## Table of elastic constant C44, Poisson's ratio, Debye temperature and bulk modulus for crystals of two elements

The table covers 19 crystals of two elements. Their elastic constant C44, Poisson's ratio, Debye temperature and bulk modulus were not measured but calculated, using PBEsol as implemented in the unnamed code.

| crystal | structure | C44 (GPa) | Poisson's ratio | elastic Debye temperature (K) | bulk modulus (GPa) |
|---|---|---|---|---|---|
| CrB2 | P6_3/mmc | 250 | 0.17 | 1138.45 | 300.15 |
| NbSi2 | P6_422 | 139 | 0.19 | 688.81 | 187.65 |
| NbGe2 | P6_222 | 110 | 0.20 | 492.64 | 159.01 |
| WC | WC type | 322 | 0.21 | 656.40 | 409.54 |
| YGa2 | P6/mmm | 63 | 0.21 | 370.15 | 81.25 |
| LiAl3 | Cu3Au type | 42 | 0.23 | 570.30 | 66.96 |
| TaO | Pm-3m | 145 | 0.24 | 527.91 | 284.10 |
| Mg3Al | Cu3Au type | 28 | 0.27 | 425.24 | 45.89 |
| Al3Mo4 | P6/mmm | 83 | 0.28 | 504.70 | 205.70 |
| Bi4Se3 | R-3m | 30 | 0.29 | 166.59 | 42.83 |
| ThSi2 | I4_1/amd | 52 | 0.30 | 317.05 | 116.15 |
| Ni7Ru | Fm-3m | 149 | 0.30 | 498.02 | 236.46 |
| Ta3Cu2 | I4/mmm | 82 | 0.34 | 300.06 | 197.76 |
| Pd8Mo | I4/mmm | 111 | 0.34 | 350.94 | 218.11 |
| CuPt7 | Fm-3m | 108 | 0.35 | 287.69 | 275.22 |
| PtPb | NiAs type | 41 | 0.36 | 182.44 | 113.60 |
| Pd5Pt3 | R-3m | 56 | 0.37 | 282.92 | 237.49 |
| LiAu5 | F-43m | 48 | 0.37 | 189.98 | 121.17 |
| WN | wurtzite | 60 | 0.39 | 342.04 | 321.40 |

At the two ends of the range of bulk modulus stood WC with 409.54 GPa and Bi4Se3 with 42.83 GPa. A higher bulk modulus tended to go with a higher elastic constant C44 in this table. WN and NbSi2 did not fit this. The bulk modulus of WN was higher (321.40 GPa against 187.65 GPa), but its elastic constant C44, 60 GPa, was lower than the 139 GPa of NbSi2. Of the crystals in the table, 3 contain aluminium. Their mean bulk modulus was 106.18 GPa, against 206.37 GPa for the others.